# Sheets that contain selenium: calculated electron affinity and minimum direct gap

Using GPAW 26.7.0 at the r2SCAN level, we calculated the electron affinity and minimum direct gap of 7 sheets that contain selenium. The results are tabulated below. Structural relaxation was carried out separately, using PBEsol, before the properties were calculated.

| crystal | electron affinity (eV) | minimum direct gap (eV) |
|---|---|---|
| TiSeS | 5.7 | 1.161 |
| ZrSn2Se6 | 5.5 | 1.164 |
| Bi2Se3 | 4.9 | 1.536 |
| PtSnSe4 | 4.7 | 1.533 |
| Bi2Te2Se | 4.4 | 1.491 |
| Mo3Se2S4 | 4.1 | 1.825 |
| Na2SnH6Se6 | 3.3 | 2.386 |

There is a broad tendency for a larger minimum direct gap to go with a smaller electron affinity. Bi2Se3 and Bi2Te2Se go against this tendency. Bi2Se3 has the larger minimum direct gap (1.536 eV against 1.491 eV), yet its electron affinity is larger (4.9 eV against 4.4 eV). The largest minimum direct gap in the table belongs to Na2SnH6Se6, at 2.386 eV, and the smallest to TiSeS, at 1.161 eV.